Electron affinity, band gap and ionisation energy across a set of single layers

The table lists electron affinity, band gap and ionisation energy for 12 single layers, all calculated with HSE06 in VASP 6.6.1. All structures come from an earlier relaxation with PBEsol, a different method.

| crystal | electron affinity (eV) | band gap (eV) | ionisation energy (eV) |
|---|---|---|---|
| GeC | 2.4 | 2.87 | 5.27 |
| Bi2Sb2Te5S | 4.3 | 1.05 | 5.31 |
| GeSnSb4Se8 | 4.7 | 0.69 | 5.36 |
| Zr8Te3Se5S8 | 4.8 | 0.69 | 5.53 |
| PbP | 4.5 | 1.13 | 5.62 |
| HfSn2Se6 | 5.5 | 1.10 | 6.63 |
| GaS | 3.4 | 3.39 | 6.82 |
| ZrS2 | 5.0 | 1.91 | 6.94 |
| LiSbBr4 | 4.3 | 2.76 | 7.09 |
| CdPbBr4 | 3.3 | 4.02 | 7.33 |
| CoCl2 | 3.9 | 3.89 | 7.82 |
| CrOF | 4.3 | 4.10 | 8.41 |

- The 3 crystals that contain selenium have a mean band gap of 0.83 eV, the others one of 2.79 eV.
- A tendency is clear: where the band gap is larger, the ionisation energy is mostly higher too.
- Compare GeC with HfSn2Se6: GeC has the larger band gap, 2.87 eV against 1.10 eV, and still its ionisation energy (5.27 eV) is lower than that of HfSn2Se6 (6.63 eV).
- The same kind of exception occurs for GaS against LiSbBr4. With 3.39 eV, GaS has the larger band gap of the two (2.76 eV for LiSbBr4), while its ionisation energy of 6.82 eV is lower than the 7.09 eV of LiSbBr4.